## Net spin moment per atom and mean nearest-neighbour distance of films that contain manganese

The table lists net spin moment per atom and mean nearest-neighbour distance for 15 films that contain manganese, calculated with PBEsol in Quantum ESPRESSO.

```
crystal,crystal structure,film,net moment per atom (μB),mean nearest-neighbour distance (Å)
V2MnFe(110),P4/mmm,8.0 Å,0.1,2.37
LaMnSi(100),P4/nmm,6.0 Å,0.5,2.51
Li2MnO2F(010),Cc,4.4 Å,0.7,1.86
MnB(001),Pnma,8.1 Å,0.8,1.93
LaMnSi2(001),Cmcm,4.0 Å,0.9,2.54
Ba2Mn2Se2OF2(100),I4/mmm,8.5 Å,0.9,2.36
MnNi2Ge(110),Heusler,8.1 Å,1.0,2.43
MnCoAs(100),P4/nmm,9.0 Å,1.1,2.36
MnGe(001),P2_13,7.0 Å,1.1,2.41
MnCoNi2(110),F-43m,5.9 Å,1.6,2.36
Mn2Co3Ni3(111),–,"8 Å, Co at the surface",1.7,2.46
MnFe6(100),C2/m,13.1 Å,2.1,2.40
Mn2SeS(11-20),P3m1,6.0 Å,2.2,2.33
MnFeNi(100),I4mm,3.6 Å,2.3,2.37
MnFeCo2(010),Imm2,8.0 Å,2.3,2.38
```

The mean nearest-neighbour distance is largest for LaMnSi2(001) at 2.54 Å and smallest for Li2MnO2F(010) at 1.86 Å. In this set, mean nearest-neighbour distance shows no clear dependence on net spin moment per atom.